## Calculated maximum shift of a host atom, defect formation energy, outward shift of the neighbours and gap between filled and empty levels of oxygen vacancies

The values in this table come from PBE+D3(BJ) calculations in VASP 6.6.1 and cover the maximum shift of a host atom, defect formation energy, outward shift of the neighbours and gap between filled and empty levels of 8 oxygen vacancies.

| crystal | crystal structure | defect | max. shift of a host atom (Å) | defect formation energy (eV) | mean outward shift of neighbours (Å) | gap between filled and empty levels (eV) |
|---|---|---|---|---|---|---|
| Si3As2O9 | P6_3/m | O vacancy (next to 1 As and 1 Si), cell of 27 atoms | 0.403 | 4.217 | -0.309 | 3.578 |
| SbPO4 | P2_1/m | O vacancy (site 3 of 3), cell of 23 atoms | 0.534 | 3.994 | -0.304 | 3.148 |
| CdH2O2 | P-3m1 | O vacancy, +1% biaxial strain in the (0001) plane, cell of 44 atoms | 1.194 | 3.428 | -1.194 | 2.163 |
| HfO2 | CdI2 type | O vacancy, cell of 26 atoms | 0.050 | 6.992 | 0.013 | 0.841 |
| ZrO2 | CdI2 type | O vacancy, cell of 26 atoms | 0.073 | 6.857 | 0.010 | 0.429 |
| WMoO4 | P-6m2 | O vacancy (next to 3 Mo), cell of 23 atoms | 0.039 | 4.492 | -0.009 | 0.128 |
| MgZn2Sn3O6 | Pm | O vacancy (next to 3 Sn and 1 Zn), cell of 23 atoms | 0.308 | 3.237 | 0.122 | 0.000 |
| MgPbO2 | P4mm | O vacancy, cell of 31 atoms | 0.178 | 4.420 | 0.178 | 0.000 |

Ranking the crystals by gap between filled and empty levels and by outward shift of the neighbours gives broadly opposite orders, with a larger gap between filled and empty levels usually meaning a smaller outward shift of the neighbours. Counter to this tendency, the outward shift of the neighbours of the O vacancy in HfO2 (0.013 Å) is larger than that of the O vacancy in WMoO4 (-0.009 Å), even though the gap between filled and empty levels of the O vacancy in HfO2 is larger (0.841 eV vs 0.128 eV). All defects carry no charge. Their energies assume that atoms are exchanged with the pure elements.